## Maximum zone-centre phonon frequency without LO shift, minimum optical phonon frequency and volume per atom for crystals that contain tungsten

This table holds calculated maximum zone-centre phonon frequency without LO shift, minimum optical phonon frequency and volume per atom for 9 crystals that contain tungsten. The method was PET-MAD-S 1.6, and the program was UPET.

| crystal | structure | max. phonon at Γ, no LO shift (cm⁻¹) | min. optical phonon at Γ (cm⁻¹) | volume per atom (Å³) |
|---|---|---|---|---|
| WMoN2 | C2/m | 633.7 | 103.84 | 10.0 |
| Ga3W | I4/mmm | 212.6 | 115.17 | 14.9 |
| TiWMoC2 | R3m | 630.5 | 92.18 | 11.6 |
| HfW2SnTe8 | C2/m | 195.5 | −136.17 | 30.3 |
| TaAl6W | P4/mmm | 380.6 | 100.10 | 15.2 |
| TaW3 | Ama2 | 239.4 | 104.21 | 16.7 |
| WO3 | P4/ncc | 1025.9 | −98.84 | 13.6 |
| TaNbW2 | Pmmm | 216.3 | 126.63 | 16.9 |
| Ba2CaWSe6 | I4/m | 255.6 | 27.29 | 28.5 |

A larger volume per atom usually goes with a lower maximum zone-centre phonon frequency without LO shift in this table. Compare Ba2CaWSe6 and Ga3W. Ba2CaWSe6 has the larger volume per atom, 28.5 Å³ against 14.9 Å³. Its maximum zone-centre phonon frequency without LO shift, 255.6 cm⁻¹, is still higher than the 212.6 cm⁻¹ of Ga3W. Top of the range in volume per atom: HfW2SnTe8, 30.3 Å³. Bottom: WMoN2, 10.0 Å³.

A negative frequency in this table stands for an imaginary frequency. An imaginary frequency means that the structure is not stable in this form. Calculations like these do not tell whether a crystal can actually be made. Several of the crystals here exist only on paper.